# Transverse speed of sound, Grüneisen parameter, density and minimum optical phonon frequency of crystals that contain barium

For 10 crystals that contain barium, the transverse speed of sound, Grüneisen parameter, density and minimum optical phonon frequency were calculated with PET-OMAD-S, using UPET. The results are given in the following table.

| crystal | transverse speed of sound (km/s) | Grüneisen parameter at 300 K | density (g/cm³) | min. optical phonon at Γ (cm⁻¹) |
|---|---|---|---|---|
| BaPt2 (cubic Laves) | 1.8 | 2.09 | 14.16 | 83 |
| BaAgSF (P4/nmm) | 2.1 | 1.81 | 6.07 | 47 |
| Ba2TiSnO6 (Fm-3m) | 3.8 | 1.78 | 6.71 | 118 |
| Ba2SbCl (R-3m) | 1.7 | 1.63 | 4.65 | 71 |
| BaScGeH (P-6m2) | 2.4 | 1.50 | 4.81 | 104 |
| BaMg2P2 (P-3m1) | 3.3 | 1.42 | 3.35 | 106 |
| Ba2RuH6 (Fm-3m) | 2.0 | 1.36 | 5.04 | 98 |
| BaAlGeH (P3m1) | 2.7 | 1.33 | 4.76 | 103 |
| BaAlSiH (P3m1) | 3.1 | 1.21 | 3.94 | 142 |
| Ba2CuBrO2 (R-3m) | 1.6 | 1.11 | 4.88 | 41 |

As a tendency, the crystals whose minimum optical phonon frequency is higher also show a higher transverse speed of sound. One departure from this concerns BaPt2 and BaAgSF. Although the minimum optical phonon frequency of BaPt2 is higher, at 83 cm⁻¹ against 47 cm⁻¹, its transverse speed of sound is lower, at 1.8 km/s against 2.1 km/s. With a minimum optical phonon frequency of 104 cm⁻¹, BaScGeH is close to BaMg2P2 (106 cm⁻¹). The transverse speed of sound of the two is nonetheless quite different, 2.4 km/s for BaScGeH and 3.3 km/s for BaMg2P2.